The table below lists the ionisation energy and electron affinity of 7 films that contain tellurium, which we calculate with PBEsol in GPAW. We take the structures from an earlier relaxation with PBE.

```
crystal          crystal structure    film  ionisation energy (eV)  electron affinity (eV)
TeS3(111)                    Im-3m   4.8 Å                   5.876                   5.858
Cd4Te3Se(010)                   Cm   9.2 Å                   5.538                   4.038
CdTe(10-10)               wurtzite  16.2 Å                   5.369                   4.314
GaAuTe2(11-20)                 R3m   9.1 Å                   5.121                   4.397
Pb3TeSeS(11-20)               P3m1   6.6 Å                   4.707                   4.042
Ge2BiSbTe5(010)                 Cm   6.2 Å                   4.526                   3.704
ZrTe(11-20)                WC type   7.6 Å                   3.859                   3.819
```

For electron affinity, the values run between 3.704 eV for Ge2BiSbTe5(010) and 5.858 eV for TeS3(111). In most cases, a larger electron affinity goes together with a higher ionisation energy. Compare GaAuTe2(11-20) with Cd4Te3Se(010): GaAuTe2(11-20) has the larger electron affinity, 4.397 eV against 4.038 eV, while its ionisation energy of 5.121 eV is lower than the 5.538 eV of Cd4Te3Se(010).